# Calculated net spin moment per atom and mean nearest-neighbour distance for films that contain oxygen

We calculated net spin moment per atom and mean nearest-neighbour distance for 9 films that contain oxygen with PBE, using VASP, and put the results in the table below.

```
crystal         crystal structure                     film  net moment per atom (μB)  mean nearest-neighbour distance (Å)
KNdO2(11-20)                 R-3m                    5.4 Å                      0.75                                2.384
MnO(001)                rock salt                   13.3 Å                      2.43                                2.222
Sr2FeO4(001)               I4/mmm                   12.4 Å                      0.48                                2.105
MnZnTeO(11-20)               P3m1                    3.9 Å                      1.25                                2.097
Na4IrO4(001)                 I4/m                    4.8 Å                      0.33                                2.090
Mn3Co2O5(001)                   –  11 Å, Co at the surface                      1.86                                2.047
Fe2NiNO(110)                 I4mm                    4.0 Å                      1.15                                1.907
VWO4(100)                    Cmmm                    6.6 Å                      0.22                                1.872
GdVO4(110)               I4_1/amd                    7.7 Å                      1.17                                1.826
```

The range of net spin moment per atom runs from 0.22 μB for VWO4(100) up to 2.43 μB for MnO(001). Sorting by net spin moment per atom doesn't put mean nearest-neighbour distance in any recognisable order here. Averaged over the 3 crystals that contain manganese, net spin moment per atom comes to 1.85 μB. For all the others it's 0.68 μB.